This table lists the surface energy and ionisation energy of 10 films with (010) faces, calculated with PBE in VASP.

```json
[
  {"crystal": "Mg3SnPb2Se6(010)", "crystal structure": "C2/m", "film": "18.5 Å", "surface energy (J/m²)": 0.40, "ionisation energy (eV)": 4.076},
  {"crystal": "Ta2O5(010)", "crystal structure": "Cmmm", "film": "19.7 Å", "surface energy (J/m²)": 0.59, "ionisation energy (eV)": 5.603},
  {"crystal": "Ga3As2P(010)", "crystal structure": "Imm2", "film": "6.0 Å", "surface energy (J/m²)": 0.62, "ionisation energy (eV)": 5.178},
  {"crystal": "Al2SbP(010)", "crystal structure": "Cm", "film": "6.2 Å", "surface energy (J/m²)": 0.66, "ionisation energy (eV)": 5.233},
  {"crystal": "Ga5AsP4(010)", "crystal structure": "Cm", "film": "5.9 Å", "surface energy (J/m²)": 0.74, "ionisation energy (eV)": 5.322},
  {"crystal": "Ag2O3(010)", "crystal structure": "Fdd2", "film": "6.5 Å", "surface energy (J/m²)": 0.95, "ionisation energy (eV)": 6.639},
  {"crystal": "ScHO2(010)", "crystal structure": "Pnma", "film": "6.5 Å", "surface energy (J/m²)": 1.14, "ionisation energy (eV)": 6.249},
  {"crystal": "GaInN2(010)", "crystal structure": "Pmc2_1", "film": "11.8 Å", "surface energy (J/m²)": 1.37, "ionisation energy (eV)": 5.092},
  {"crystal": "SiO2(010)", "crystal structure": "Cc", "film": "8.8 Å", "surface energy (J/m²)": 1.75, "ionisation energy (eV)": 6.621},
  {"crystal": "Mg3ZnO4(010)", "crystal structure": "C2/m", "film": "4.5 Å", "surface energy (J/m²)": 2.04, "ionisation energy (eV)": 4.333}
]
```

At 2.04 J/m², the surface energy of Mg3ZnO4(010) is the highest surface energy here. The lowest surface energy is that of Mg3SnPb2Se6(010), at 0.40 J/m². For this set, the surface energy and the ionisation energy look largely unrelated. The mean surface energy is 1.29 J/m² across the 5 crystals that contain oxygen, compared with 0.76 J/m² across the others.